The transverse speed of sound and elastic constant C44 of crystals that contain mercury

The following table contains the transverse speed of sound and elastic constant C44 of 15 crystals that contain mercury. None of the values are measured. They were obtained from calculations with MACE-MPA-0+D3(BJ) in MACE.

```
crystal,transverse speed of sound (km/s),C44 (GPa)
ZnHg2Te2S (P3m1),1.1,8.97
HgSe (wurtzite),1.1,8.43
Cs2HgS2O6 (R-3m),1.2,7.93
Hg3SeS2 (P3m1),1.2,8.93
Hg4Te3Se (R3m),1.3,10.69
Cd3Hg3Se5S (P3m1),1.3,9.07
CdHgTeSe (P3m1),1.3,9.97
Li2HgSiTe4 (I-42m),1.3,11.57
CdHg4S5 (I-4m2),1.4,22.06
ZnHg4Te5 (I-4m2),1.4,20.69
Cd4Hg2SeS5 (P3m1),1.4,10.06
ZnHgSe2 (P6_3mc),1.5,12.47
ZnHgSe2 (R3m),1.5,12.96
Cu2HgSiTe4 (I-42m),1.7,25.28
Cu2HgSiSe4 (I-4),1.7,24.77
```

As a rule, though not without exceptions, the crystals whose elastic constant C44 is higher are also those whose transverse speed of sound is higher. A case that does not fit is that of CdHg4S5 and ZnHgSe2 (P6_3mc). The elastic constant C44 is 22.06 GPa for CdHg4S5 and 12.47 GPa for ZnHgSe2 (P6_3mc), and the transverse speed of sound is 1.4 km/s and 1.5 km/s, so the crystal with the higher elastic constant C44 here has the lower transverse speed of sound. In this set, Cu2HgSiTe4 stands at the top in elastic constant C44, with 25.28 GPa, and Cs2HgS2O6 at the bottom, with 7.93 GPa. The 3 crystals that contain silicon have a mean elastic constant C44 of 20.54 GPa, compared with 11.85 GPa for the others. A calculation of this kind does not reveal whether a crystal can be made. Some of the crystals considered here exist only on paper.